## Table of band gaps for crystals of three elements

This table gives calculated band gaps for 6 crystals of three elements. The method is AK13, and the calculations were done in VASP. Relaxation of the structures was done earlier, using r2SCAN. The mean atomic mass is taken from the formula of each crystal. It is not a result of the calculations.

```
crystal  structure  mean atomic mass (u)  band gap (eV)
In2BiAs      I-42d                128.39            0.0
CsCd4P3     P4/mmm                 84.43            1.1
PbTiO3        P4mm                 60.61            2.3
CaSnO3         R-3                 41.36            4.5
Ge3SnO8       Pmmm                 38.72            2.1
SiGe3O8       Pmmm                 31.16            3.3
```

Crystals with a larger band gap tend to have a lower mean atomic mass. Compare PbTiO3 with Ge3SnO8. With 2.3 eV against 2.1 eV, PbTiO3 has the larger band gap. Its mean atomic mass, however, is higher, at 60.61 u against 38.72 u. Among these crystals, CaSnO3 has the largest band gap (4.5 eV) and In2BiAs the smallest band gap (0.0 eV).